For 15 sheets that contain tellurium we computed the density of states near the Fermi level and work function at the PBE level in Quantum ESPRESSO. The results are given in the following table.

| crystal | DOS within 0.2 eV of the Fermi level (states/eV per atom) | work function (eV) |
|---|---|---|
| HfTeO2 | 0.22 | 3.8 |
| TaTe2 | 0.72 | 4.4 |
| FeBiSbTe4 | 0.57 | 4.4 |
| ReMoTe4 | 0.37 | 4.4 |
| Zr2HfPtTe8 | 0.32 | 4.7 |
| HfMoTe2Se2 | 0.66 | 4.8 |
| CrMoGe2Te6 | 0.24 | 4.8 |
| MoSnTe4 | 0.56 | 4.8 |
| TiWTe4 | 0.65 | 5.0 |
| ZrTiTe2Se2 | 0.27 | 5.0 |
| ScNbTe2Se2 | 0.36 | 5.1 |
| In2Te2S | 0.31 | 5.2 |
| HfSnTe4 | 0.33 | 5.2 |
| ZrSnTe4 | 0.36 | 5.3 |
| Ga2TeSe2 | 0.28 | 5.3 |

Of all the crystals listed, TaTe2 has the highest density of states near the Fermi level at 0.72 states/eV per atom, while HfTeO2 has the lowest at 0.22 states/eV per atom. We see no clear link between the work function and the density of states near the Fermi level for these crystals.